# Computed maximum atomic spin moment and density of states near the Fermi level across point defects in crystals that contain nickel

Here are maximum atomic spin moment and density of states near the Fermi level for 19 point defects in crystals that contain nickel. Every value was calculated with r2SCAN, using the unnamed plane-wave code. Before these runs, all structures were relaxed with PBE.

| crystal | crystal structure | defect | max. spin moment of an atom (μB) | DOS within 0.4 eV of the Fermi level (states/eV per atom) |
|---|---|---|---|---|
| Fe7Co4Ni3 | P4/mmm | 14.3% Mn | 3.517 | 0.60 |
| Al2CoNi | Heusler | Pd-doped, cell of 32 atoms | 1.173 | 0.28 |
| MnNi6O8 | Fm-3m | O vacancy (6-fold site), cell of 29 atoms | 2.553 | 0.14 |
| MnCo2Ni | Pmm2 | Co vacancy (next to 6 Co, 4 Mn and 2 Ni), cell of 31 atoms | 3.451 | 0.79 |
| CoNiPt | P3m1 | Al-doped, cell of 27 atoms | 2.118 | 1.00 |
| FeNi6Os | C2/m | Ni vacancy (next to 2 Fe, 8 Ni and 2 Os), cell of 31 atoms | 3.272 | 0.97 |
| Fe2Ni | I4/mmm | N interstitial, cell of 28 atoms | 2.922 | 0.64 |
| Al3CoNiPt | C2/m | Ir-doped, cell of 24 atoms | 1.294 | 0.29 |
| FeCoNi | P3m1 | Co-on-Fe antisite, cell of 27 atoms | 2.918 | 0.97 |
| Fe2Ni5 | Immm | 10% Co | 3.027 | 0.79 |
| FeNiPt | Cm | C interstitial, cell of 37 atoms | 3.263 | 0.74 |
| YNi5 | P6/mmm | Ni vacancy (8-fold site), cell of 35 atoms | 0.563 | 0.92 |
| Fe3CoNi8 | Cmmm | Ni vacancy (site 1 of 3), cell of 23 atoms | 3.187 | 0.56 |
| MnNiP | P-62m | P-on-Mn antisite, cell of 27 atoms | 3.152 | 0.51 |
| Co2Ni2SiGe | Pm | Ni vacancy (next to 5 Co, 3 Ge, 3 Ni and 2 Si), cell of 23 atoms | 1.320 | 0.55 |
| FeNi4 | I4/m | Ag-doped, cell of 30 atoms | 3.154 | 0.94 |
| CoNi3O4 | Cmmm | Ga-doped, cell of 32 atoms | 2.442 | 0.27 |
| MnCoNiPd | Pmmm | 25% Zn | 3.797 | 0.53 |
| FeNi2 | I4/mmm | Pt-doped, cell of 27 atoms | 3.054 | 0.78 |

- The highest density of states near the Fermi level in the table belongs to Al-doped CoNiPt at 1.00 states/eV per atom, and the lowest to the O vacancy in MnNi6O8 at 0.14 states/eV per atom.
- Comparing density of states near the Fermi level with maximum atomic spin moment across the table, I don't see a clear pattern.
- For the 9 entries that contain iron, the mean density of states near the Fermi level comes to 0.78 states/eV per atom. The remaining crystals average 0.53 states/eV per atom.